**Crystals of space group P-43m that contain tellurium: lattice parameter a and isotopically pure lattice thermal conductivity at 300 K**

With the unnamed code, the lattice parameter a and isotopically pure lattice thermal conductivity at 300 K were computed at the r2SCAN level for 6 crystals of space group P-43m that contain tellurium, which are collected in the following table.

```
crystal    a (Å)  lattice thermal conductivity at 300 K, single isotopes (W/(m K))
Zn3HgTe4  6.2267                                                               3.5
Zn3CdTe4  6.2258                                                               8.3
Cd4Te3S   6.3868                                                               4.1
ZnCd3Te4  6.4459                                                               5.3
ZnHg3Te4  6.4555                                                               1.0
Cd4TeS3   6.0475                                                               6.1
```

At the upper end of the range of isotopically pure lattice thermal conductivity at 300 K lies Zn3CdTe4 with 8.3 W/(m K). At the lower end lies ZnHg3Te4 with 1.0 W/(m K). For most crystals in the table, a larger lattice parameter a is accompanied by a lower isotopically pure lattice thermal conductivity at 300 K.

An exception to this tendency is ZnCd3Te4: its lattice parameter a is larger than that of Zn3HgTe4 (6.4459 Å against 6.2267 Å), yet its isotopically pure lattice thermal conductivity at 300 K is higher (5.3 W/(m K) against 3.5 W/(m K)). Although the lattice parameter a is almost equal for ZnCd3Te4 and ZnHg3Te4, at 6.4459 Å and 6.4555 Å, the isotopically pure lattice thermal conductivity at 300 K differs markedly: 5.3 W/(m K) for ZnCd3Te4 against 1.0 W/(m K) for ZnHg3Te4.